Crystals that contain gallium: volumes per atom from calculations

What you see in the table are the volumes per atom of 8 crystals that contain gallium, calculated with PBE using VASP. The mean atomic mass is not a calculated result. It follows directly from the formula.

| crystal | volume per atom (Å³) | mean atomic mass (u) |
|---|---|---|
| AlGa2BSb4 (Pm) | 26.9 | 83.03 |
| Zr3Ga2 (P4/mbm) | 20.1 | 82.62 |
| GaTlF4 (I-4m2) | 18.9 | 58.35 |
| LaGa4Co (Pmma) | 18.3 | 79.46 |
| Lu4Ga16Co3 (P4/mmm) | 17.1 | 86.62 |
| AlGaIn2O4 (P-31m) | 12.7 | 48.79 |
| Ga2Ni5P (Pbam) | 11.7 | 57.99 |
| Ga2Fe3C (P4_132) | 10.9 | 53.17 |

The volume per atom spans from 10.9 Å³ for Ga2Fe3C up to 26.9 Å³ for AlGa2BSb4. As a rough pattern, crystals with a higher mean atomic mass also tend to have a larger volume per atom, though not every pair follows it. Lu4Ga16Co3 and Zr3Ga2 go against the trend. Lu4Ga16Co3 has the higher mean atomic mass of the two (86.62 u versus 82.62 u), but its volume per atom of 17.1 Å³ is smaller than the 20.1 Å³ we get for Zr3Ga2. For GaTlF4 and Ga2Ni5P the mean atomic mass is almost equal, 58.35 u versus 57.99 u. The volume per atom is not: 18.9 Å³ versus 11.7 Å³.